This exercise uses 6 crystals of space group P6_3mc. Their minimum direct gaps come from calculations with PBEsol in FLEUR MaX-R8.1. The structures used here come from an earlier relaxation with r2SCAN. The mean atomic mass does not come from the calculations. It is found from the formula alone.

\begin{tabular}{lrr}
\hline
crystal & mean atomic mass (u) & minimum direct gap (eV) \\
\hline
KSnAs & 77.6 & 0.46 \\
SiSn & 73.4 & 0.27 \\
YInCO & 57.9 & 1.06 \\
Ga2InN3 & 49.4 & 0.56 \\
CaAlAsO & 39.5 & 2.31 \\
Si2GeC3 & 27.5 & 3.00 \\
\hline
\end{tabular}

The minimum direct gap and the mean atomic mass mostly move in opposite ways. A crystal with a larger minimum direct gap usually has a lower mean atomic mass. KSnAs has a larger minimum direct gap than SiSn (0.46 eV against 0.27 eV). Yet its mean atomic mass is higher: 77.6 u against 73.4 u. The minimum direct gap ranges from 0.27 eV for SiSn to 3.00 eV for Si2GeC3.